Calculations with r2SCAN in VASP provided the densities of states near the Fermi level of the 14 crystals of three elements in the table. The structures used in these calculations had previously been relaxed with PBEsol. Mean atomic masses were computed from the formula of each crystal and are not results of the calculations.

| crystal | structure | DOS within 0.2 eV of the Fermi level (states/eV per atom) | mean atomic mass (u) |
|---|---|---|---|
| Si2GeC | Cm | 0.098 | 35.20 |
| AgSiB | P6_3/mmc | 0.141 | 48.92 |
| K2PdH4 | I4/mmm | 0.167 | 26.95 |
| CaCuO2 | Cmcm | 0.167 | 33.91 |
| CaZn2Ge2 | P4/nmm | 0.176 | 63.22 |
| NiMoP2 | P6_3/mmc | 0.257 | 54.15 |
| Li3Mg3Ag2 | Amm2 | 0.327 | 38.68 |
| Ag2PdSn | Pm | 0.336 | 110.22 |
| ZrRuSi2 | Pmc2_1 | 0.433 | 62.12 |
| Hf2Nb2N3 | R3m | 0.444 | 83.54 |
| CsCuI3 | P6_3/mmc | 0.719 | 115.43 |
| ZrNi4Sn | F-43m | 0.909 | 74.12 |
| Ni3Pd2Pt3 | P4mm | 0.941 | 121.77 |
| V2MnNi | P4/mmm | 1.222 | 53.88 |

- Among the listed crystals, the density of states near the Fermi level is highest for V2MnNi (1.222 states/eV per atom) and lowest for Si2GeC (0.098 states/eV per atom).
- The mean atomic mass tends to increase with the density of states near the Fermi level: crystals whose density of states near the Fermi level is higher mostly have a higher mean atomic mass.
- Compared with Ag2PdSn, V2MnNi has a higher density of states near the Fermi level (1.222 states/eV per atom against 0.336 states/eV per atom) and nevertheless a lower mean atomic mass (53.88 u against 110.22 u).
- The mean density of states near the Fermi level is 0.832 states/eV per atom over the 4 entries that contain nickel and 0.301 states/eV per atom over all other entries.